Change in volume per atom and distance to the site's neighbours for a set of point defects in crystals that contain gallium

For 12 point defects in crystals that contain gallium, the change in volume per atom and distance to the site's neighbours were calculated with PET-OMat-S using UPET 0.3.1. The results are collected in the following table.

| crystal | crystal structure | defect | change in volume (%) | mean distance to neighbours (Å) |
|---|---|---|---|---|
| Mg14ZnGa | Amm2 | Cu-doped, cell of 32 atoms | −2.35 | 3.0294 |
| AlGa3Sb4 | Amm2 | 16.7% Pb | 5.00 | 2.9309 |
| MgGa2SnAs4 | I-42m | Tl-doped, cell of 32 atoms | 1.87 | 2.7146 |
| AlGa3Bi2As2 | Pm | 16.7% Si | 0.25 | 2.6332 |
| Al3GaSb2AsP | Pm | Ge-doped, cell of 32 atoms | −1.31 | 2.4778 |
| Ga2Cu2SeS3 | C2 | 12.5% Pd | 0.82 | 2.4262 |
| Ga5In2P7 | R3m | 6.67% Zn | −0.10 | 2.4050 |
| GaP | I-4m2 | Si-doped, +1.2% biaxial strain in the (001) plane, cell of 32 atoms | −0.37 | 2.3097 |
| Sc2Al3GaN6 | Amm2 | 16.7% C | 1.93 | 2.1570 |
| GaBO3 | R-3c | Zn-doped, cell of 40 atoms | 1.63 | 2.1264 |
| Zn3Ga2O6 | R3m | 16.7% N | 0.85 | 2.0808 |
| AlGa4In3N8 | Pm | 6.25% C | 0.80 | 2.0391 |

Of the crystals in the table, Cu-doped Mg14ZnGa has the largest distance to the site's neighbours (3.0294 Å) and AlGa4In3N8 with 6.25% C the smallest (2.0391 Å). No clear relation between the distance to the site's neighbours and the change in volume per atom is apparent in this table.